Listed below are 9 crystals that contain fluorine, each with its electronic permittivity, static permittivity and maximum zone-centre phonon frequency without LO shift as calculated with PBEsol in VASP 6.6.1.

| crystal | structure | electronic relative permittivity | static relative permittivity | max. phonon at Γ, no LO shift (cm⁻¹) |
|---|---|---|---|---|
| NaMgF3 | Pnma | 1.96 | 7 | 491.69 |
| KBe2BO3F2 | R-3c | 2.22 | 6 | 1297.95 |
| CsHgF3 | cubic perovskite | 3.31 | 15 | 360.96 |
| NaAgF2 | R-3m | 2.96 | 9 | 317.87 |
| InF3 | P-3m1 | 2.69 | 10 | 536.82 |
| KSbF6 | Fm-3m | 1.66 | 3 | 641.64 |
| CsAsF6 | R-3 | 2.07 | 5 | 659.78 |
| LiAlF4 | Cmmm | 2.04 | 6 | 686.60 |
| KLuF4 | R-3m | 2.22 | 9 | 473.39 |

Crystals with a higher static permittivity mostly have a lower maximum zone-centre phonon frequency without LO shift. For KBe2BO3F2, the static permittivity of 6 exceeds the 3 of KSbF6, yet its maximum zone-centre phonon frequency without LO shift is higher, 1297.95 cm⁻¹ against 641.64 cm⁻¹, contrary to the trend.